### Crystals of space group P4/mmm and their bulk modulus, Debye temperature and Young's modulus

Below are 14 crystals of space group P4/mmm. We calculated their bulk modulus, Debye temperature and Young's modulus with PET-MAD-S 1.6, using UPET 0.3.1.

```
crystal   bulk modulus (GPa)  elastic Debye temperature (K)  Young's modulus (GPa)
CsRbClF                   18                          172.4                  24.05
CsHg4As3                  24                          116.1                  25.15
BaMg2Pb                   27                          171.8                  35.40
CuPbPF                    64                          253.2                  75.20
Mg2AgAu                   78                          246.1                  81.35
Al2SbAs                   74                          316.8                  88.97
VAu3                     135                          190.5                  92.87
TiAl2Ag                   90                          362.9                 106.75
Pt5SnPb                  151                          199.1                 113.52
TaNbGe2                  148                          297.8                 141.69
TaNbSi2                  152                          344.8                 152.29
TiMo3                    160                          390.3                 198.15
TaNbC2                   237                          515.4                 340.20
ScAlN2                   216                         1017.6                 434.00
```

Crystals with a higher Debye temperature tend to have a higher Young's modulus as well. The trend is not strict. For CuPbPF the Debye temperature is 253.2 K, for VAu3 it is 190.5 K. So CuPbPF has the higher Debye temperature. But the Young's modulus of CuPbPF (75.20 GPa) is lower than that of VAu3 (92.87 GPa). The Debye temperature spans from 116.1 K for CsHg4As3 to 1017.6 K for ScAlN2. The mean Debye temperature is 565.8 K for the 3 crystals that contain aluminium. It is 263.4 K for the remaining crystals. Going down a group gives this series: TaNbC2 515.4 K, TaNbSi2 344.8 K, TaNbGe2 297.8 K. The Debye temperature drops with every step.